We calculated the maximum atomic spin moment and density of states near the Fermi level of 7 crystals that contain lanthanum with optB88-vdW, using VASP. The results are given in the table. The structures used here had been relaxed with PBE.

| crystal | structure | max. spin moment of an atom (μB) | DOS within 0.2 eV of the Fermi level (states/eV per atom) |
|---|---|---|---|
| NaLaRu2O6 | P4/mmm | 0.28 | 0.731 |
| LaYFe2O6 | P4/mmm | 2.41 | 0.547 |
| LiLaRu2O6 | P4/mmm | 0.37 | 0.724 |
| NaLaRu2O6 | I-42m | 1.16 | 0.604 |
| CaLaFe2O6 | Fm-3m | 2.63 | 0.366 |
| La2AlRuO6 | C2/m | 0.73 | 0.473 |
| KLaRu2O6 | P4/mmm | 0.23 | 0.736 |

- Of all entries, CaLaFe2O6 has the largest maximum atomic spin moment (2.63 μB). KLaRu2O6 has the smallest (0.23 μB).
- There is a tendency for the density of states near the Fermi level to decrease as the maximum atomic spin moment increases.
- The tendency does not hold for LaYFe2O6 and La2AlRuO6. Although the maximum atomic spin moment of LaYFe2O6 is larger (2.41 μB against 0.73 μB), its density of states near the Fermi level is higher (0.547 states/eV per atom against 0.473 states/eV per atom).
- Down the group, the maximum atomic spin moment falls at each step: LiLaRu2O6 0.37 μB, NaLaRu2O6 (P4/mmm) 0.28 μB, KLaRu2O6 0.23 μB.